## Effective hole mass, effective electron mass and minimum direct gap for a set of crystals that contain lanthanum

Table contents: effective hole mass, effective electron mass and minimum direct gap of 9 crystals that contain lanthanum, from WC calculations performed with FLEUR. The calculations used structures relaxed at the r2SCAN level. The mean atomic masses listed are formula-based values, not calculation results.

| crystal | hole mass (mₑ) | mean atomic mass (u) | electron mass (mₑ) | minimum direct gap (eV) |
|---|---|---|---|---|
| LaTlTe2 (R-3m) | 0.3 | 149.62 | 0.780 | 1.72 |
| LaTlSe2 (R-3m) | 0.3 | 125.31 | 1.351 | 2.03 |
| LaTlS2 (R-3m) | 0.4 | 101.85 | 0.924 | 2.46 |
| LaLuO3 (R-3c) | 0.9 | 72.38 | 0.595 | 3.78 |
| LaScO3 (P-6m2) | 1.5 | 46.37 | 0.533 | 1.94 |
| LaYAl2O6 (P-3m1) | 1.7 | 37.78 | 0.393 | 3.68 |
| LaLuO3 (P-6m2) | 1.7 | 72.38 | 0.511 | 2.10 |
| LaLuAl2O6 (P-3m1) | 1.9 | 46.38 | 0.380 | 3.64 |
| LaAl2BiO6 (P-3m1) | 2.0 | 49.78 | 0.454 | 2.47 |

Crystals with a larger effective hole mass tend to have a smaller effective electron mass. LaTlS2 deviates from this trend: its effective hole mass (0.4 mₑ) exceeds that of LaTlTe2 (0.3 mₑ), yet its effective electron mass (0.924 mₑ) is larger than that of LaTlTe2 (0.780 mₑ). Mean effective electron mass: 0.478 mₑ for the 6 crystals that contain oxygen, 1.018 mₑ for the rest.